Using VASP with LAK, I calculated the minimum direct gaps of 15 crystals that contain calcium, as listed below. The geometries came from an earlier relaxation with r2SCAN. Unlike the other columns, the mean atomic mass came from the formula alone.

| crystal | minimum direct gap (eV) | mean atomic mass (u) |
|---|---|---|
| CaH2CClO3 (C2/m) | 4.279 | 17 |
| CaMoO4 (I4_1/a) | 3.850 | 33 |
| CaTiO3 (Pnma) | 3.066 | 27 |
| CaC2 (I4/mmm) | 2.889 | 21 |
| SrCaTi2O6 (P4/mmm) | 2.768 | 32 |
| BaCaZrTiO6 (P4mm) | 2.693 | 41 |
| Ca6P3Br2Cl (P31m) | 2.611 | 44 |
| Ca6As3Br2Cl (P31m) | 2.293 | 55 |
| CaZn2P2 (P-3m1) | 1.900 | 47 |
| CaCd2P2 (P-3m1) | 1.821 | 65 |
| Ca6Sb3Br2Cl (P31m) | 1.809 | 67 |
| Ca6Bi3Br2Cl (P31m) | 1.259 | 89 |
| Ca2AuN (R3m) | 1.170 | 73 |
| Ca5Ga2As6 (Pbam) | 0.647 | 61 |
| CaAgAs (P6_3/mmc) | 0.257 | 74 |

The smallest minimum direct gap belonged to CaAgAs (0.257 eV) and the largest minimum direct gap to CaH2CClO3 (4.279 eV). There was a general tendency for a larger minimum direct gap to go with a lower mean atomic mass. CaMoO4 and CaC2 did not fit this. The minimum direct gap of CaMoO4 was larger (3.850 eV against 2.889 eV), but its mean atomic mass was higher, 33 u against 21 u. With only one element replaced by the next one down its group, the minimum direct gap went down each time (Ca6P3Br2Cl 2.611 eV, Ca6As3Br2Cl 2.293 eV, Ca6Sb3Br2Cl 1.809 eV, Ca6Bi3Br2Cl 1.259 eV).